Worked example: band gap and formation energy of crystals that contain scandium

In this exercise we work with 15 crystals that contain scandium, whose band gap and formation energy were computed at the PBEsol level in VASP 6.6.1. Mean atomic masses need no calculation of this kind, since they follow from the formula.

| crystal | structure | mean atomic mass (u) | band gap (eV) | formation energy (eV/atom) |
|---|---|---|---|---|
| ScBC | P6_3/mmc | 22.6 | 0.00 | -0.71 |
| Sc2CrN2O2 | P-6m2 | 28.8 | 0.00 | -1.97 |
| ScTaGe2Te2 | P4mm | 104.4 | 0.00 | -0.58 |
| ScPd | CsCl type | 75.7 | 0.00 | -0.89 |
| LaSc2Ga3N6 | P3m1 | 43.5 | 0.00 | -0.88 |
| Sc2GeTe | R-3m | 72.5 | 0.00 | -1.07 |
| Y6ScBN8 | P2/m | 43.8 | 0.18 | -1.35 |
| Sc3Ti2N3O4 | Immm | 28.1 | 0.39 | -2.32 |
| YSc4AlInN7 | Cm | 36.3 | 0.59 | -1.55 |
| Ba2ScTaO6 | Amm2 | 59.7 | 1.25 | -3.27 |
| ScGaCu2O4 | Imm2 | 38.2 | 1.42 | -1.89 |
| YSc2Ga2N5 | I-4m2 | 38.8 | 1.87 | -1.18 |
| YSc2B3N6 | C2 | 24.6 | 2.05 | -1.10 |
| SrSc2ZrO6 | I-42m | 36.5 | 2.83 | -3.30 |
| ScGaSiGeO7 | P1 | 29.8 | 3.84 | -2.53 |

Splitting the table helps. For the 4 crystals that contain gallium, the mean band gap is 1.78 eV, and for the remaining ones it is 0.66 eV. Next, set band gap against formation energy. On the whole, the crystals with a larger band gap are those with a lower formation energy. YSc2B3N6 runs against this trend. Its band gap is larger than that of Sc2CrN2O2 (2.05 eV against 0.00 eV), yet its formation energy is higher (-1.10 eV/atom against -1.97 eV/atom).